Calculated density of states near the Fermi level and Fermi velocity for crystals that contain magnesium

For 12 crystals that contain magnesium, the table gives the density of states near the Fermi level and Fermi velocity as calculated with optB88-vdW in SIESTA 5.4.2. The formula gives the mean atomic mass directly, independent of the calculations.

```
crystal    structure  DOS within 0.2 eV of the Fermi level (states/eV per atom)  mean Fermi velocity (×10⁵ m/s)  mean atomic mass (u)
MgAg3     Cu3Au type                                                      0.280                          13.285                    87
MgAg       CsCl type                                                      0.288                          13.057                    66
MgCu       CsCl type                                                      0.295                          11.841                    44
MgCuPdSn       F-43m                                                      0.255                          10.889                    78
MgPb3          P-6m2                                                      0.482                          10.815                   161
MgAgPdSn       F-43m                                                      0.266                          10.209                    89
LiMgPdSn       F-43m                                                      0.277                           9.589                    64
LiMg       CsCl type                                                      0.414                           9.271                    16
LiMgAgSn       F-43m                                                      0.200                           9.264                    64
LiMgAuSn       F-43m                                                      0.193                           8.543                    87
LaMg       CsCl type                                                      0.989                           3.772                    82
LuMg       CsCl type                                                      1.175                           3.511                   100
```

We find the highest Fermi velocity for MgAg3, at 13.285 ×10⁵ m/s, and the lowest Fermi velocity for LuMg, at 3.511 ×10⁵ m/s. Here the Fermi velocity gives no clear guide to the density of states near the Fermi level. On average, the Fermi velocity is 11.454 ×10⁵ m/s for the 4 crystals that contain silver and 8.529 ×10⁵ m/s for the others.